The table below lists the minimum optical phonon frequency, density and volume per atom of 13 crystals of two elements, as calculated with vdW-DF-C09 in SIESTA. Unlike the other columns, the mean atomic mass derives from the chemical formula alone.

| crystal | structure | min. optical phonon at Γ (cm⁻¹) | density (g/cm³) | volume per atom (Å³) | mean atomic mass (u) |
|---|---|---|---|---|---|
| SiSn | Pmma | -90.1 | 4.5 | 27.329 | 73.40 |
| MnBr2 | rutile | -36.6 | 4.7 | 25.453 | 71.58 |
| AuBr | P4_2/ncm | 17.4 | 8.7 | 26.357 | 138.44 |
| Sn5C3 | P-43m | 69.0 | 6.3 | 20.680 | 78.70 |
| BiSb | R3m | 84.5 | 8.3 | 33.103 | 165.37 |
| RuSb2 | Pnnm | 88.9 | 8.8 | 21.648 | 114.86 |
| GeO2 | rutile | 89.4 | 6.0 | 9.672 | 34.88 |
| Ti3Au | Pm-3n | 104.6 | 8.8 | 16.044 | 85.14 |
| RuW | WC type | 119.3 | 16.1 | 14.651 | 142.45 |
| TaIr3 | Cu3Au type | 129.7 | 21.3 | 14.739 | 189.40 |
| PtRu | P4/mmm | 157.8 | 17.3 | 14.237 | 148.07 |
| IrRu5 | R32 | 161.3 | 14.3 | 13.528 | 116.26 |
| PtSi2 | fluorite | 252.4 | 8.5 | 16.392 | 83.75 |

- A tendency is apparent: where the volume per atom is larger, the minimum optical phonon frequency is usually lower.
- This does not hold for PtSi2 and GeO2. The volume per atom is 16.392 Å³ for PtSi2 and 9.672 Å³ for GeO2, whereas the minimum optical phonon frequency is 252.4 cm⁻¹ for PtSi2 and 89.4 cm⁻¹ for GeO2, so that the minimum optical phonon frequency of PtSi2 is higher.
- The highest minimum optical phonon frequency in the table belongs to PtSi2 (252.4 cm⁻¹). The lowest belongs to SiSn (-90.1 cm⁻¹).

Where a frequency in this table is negative, it represents an imaginary mode. A structure with such a mode is not stable in this form.